## Computed electron affinity, ionisation energy and band gap for a set of single layers

The following table reports the electron affinity, ionisation energy and band gap of 9 single layers. All values were computed at the HISS level with the unnamed code. Prior to these calculations, the geometries were relaxed with HSE06+D3.

| crystal | electron affinity (eV) | ionisation energy (eV) | band gap (eV) |
|---|---|---|---|
| GeSbTe3 | 3.985 | 5.379 | 1.4 |
| Bi2Te3 | 4.377 | 5.866 | 1.5 |
| YSiTe3 | 4.547 | 6.472 | 1.9 |
| NbBr2O | 4.410 | 6.754 | 2.3 |
| ZrS3 | 4.585 | 7.010 | 2.4 |
| SiS2 | 4.682 | 7.420 | 2.7 |
| Ga2SnI6 | 3.400 | 6.729 | 3.3 |
| CaCl2O4 | 0.646 | 6.371 | 5.7 |
| HfW2O8 | 4.688 | 10.897 | 6.2 |

In general, a larger band gap is accompanied by a higher ionisation energy. Not all crystals follow this pattern. The band gap is larger for CaCl2O4 (5.7 eV) than for NbBr2O (2.3 eV), whereas the ionisation energy of CaCl2O4 (6.371 eV) is lower than that of NbBr2O (6.754 eV). The band gap is largest for HfW2O8 (6.2 eV) and smallest for GeSbTe3 (1.4 eV).